Calculated work function and density of states near the Fermi level for single layers

Each row below is one of 9 single layers, with its work function and density of states near the Fermi level as calculated by GPAW using MS2. The geometries going into these calculations come from a prior relaxation with PBE+D3(BJ).

```json
[
  {"crystal": "NbSe2", "work function (eV)": 5.64, "DOS within 0.2 eV of the Fermi level (states/eV per atom)": 0.86},
  {"crystal": "TiSnSe2S2", "work function (eV)": 5.92, "DOS within 0.2 eV of the Fermi level (states/eV per atom)": 0.17},
  {"crystal": "Hf3TaSe5S3", "work function (eV)": 5.20, "DOS within 0.2 eV of the Fermi level (states/eV per atom)": 0.29},
  {"crystal": "VSn2Se4S2", "work function (eV)": 5.78, "DOS within 0.2 eV of the Fermi level (states/eV per atom)": 0.19},
  {"crystal": "TiSeS", "work function (eV)": 5.44, "DOS within 0.2 eV of the Fermi level (states/eV per atom)": 0.20},
  {"crystal": "ReWS4", "work function (eV)": 4.46, "DOS within 0.2 eV of the Fermi level (states/eV per atom)": 0.48},
  {"crystal": "NbS2", "work function (eV)": 6.17, "DOS within 0.2 eV of the Fermi level (states/eV per atom)": 0.85},
  {"crystal": "TiSe2", "work function (eV)": 5.36, "DOS within 0.2 eV of the Fermi level (states/eV per atom)": 0.26},
  {"crystal": "ReMoS4", "work function (eV)": 4.64, "DOS within 0.2 eV of the Fermi level (states/eV per atom)": 0.49}
]
```

Among the crystals in the table, NbSe2 has the highest density of states near the Fermi level at 0.86 states/eV per atom, and TiSnSe2S2 has the lowest at 0.17 states/eV per atom. Knowing the density of states near the Fermi level of a crystal here tells you little about its work function. If you split the table, the 3 crystals that contain titanium come to a mean density of states near the Fermi level of 0.21 states/eV per atom, compared with 0.53 states/eV per atom for the rest.